Table of lattice parameter a and density for crystals of space group P-43m that contain carbon

The following table gives the lattice parameter a and density of 6 crystals of space group P-43m that contain carbon. The values are results of WC calculations carried out in SIESTA. The column of mean atomic mass derives from the formula alone, not from the calculations.

```
crystal  a (Å)  mean atomic mass (u)  density (g/cm³)
SiC7     3.817                  14.0             3.35
Si5C3    4.666                  22.1             2.89
Si4GeC3  4.682                  27.6             3.58
Ta4GeC3  5.039                 104.1            10.81
Nb4GeC3  5.056                  60.0             6.17
Si7C     5.183                  26.1             2.49
```

The density ranges from 2.49 g/cm³ for Si7C to 10.81 g/cm³ for Ta4GeC3. Sorting the table by density shows the mean atomic mass increasing for the most part.

A departure from this is found for SiC7 and Si7C. Although the density of SiC7 is higher (3.35 g/cm³ versus 2.49 g/cm³), its mean atomic mass is lower (14.0 u versus 26.1 u). The lower density of Si7C compared with SiC7, despite its heavier atoms, is explained by the volume per atom: 17.407 Å³ for Si7C against 6.951 Å³ for SiC7. Averaged over the 3 crystals that contain germanium, the density is 6.85 g/cm³, against 2.91 g/cm³ for the others.